I ran HSE06 calculations in VASP for 13 crystals of space group P2 that contain oxygen, and the table gives their minimum direct gaps. I took the structures from an earlier relaxation with PBE. The mean atomic mass column is derived from the formulas, not from the calculations. Not all of these crystals are known to be makeable, and some exist only on paper. Calculations like these do not settle that.

```
crystal      minimum direct gap (eV)  mean atomic mass (u)
ZrSiGeO6                         6.2                    32
ZrTi2GeO8                        4.3                    32
SiGeSnO6                         4.5                    35
Zr3SiGe2O12                      6.2                    36
SiGe2Sn3O12                      4.0                    40
HfSiGeO6                         6.1                    42
GePbCO6                          2.5                    43
SiGePbO6                         3.1                    45
MgZnW2O8                         4.3                    49
Hf3SiGe2O12                      6.1                    50
ZrHf2TiO8                        4.5                    52
LuScTa2O8                        5.7                    59
LaLuTa2O8                        5.7                    67
```

The mean atomic mass does not follow the minimum direct gap in any clear way here.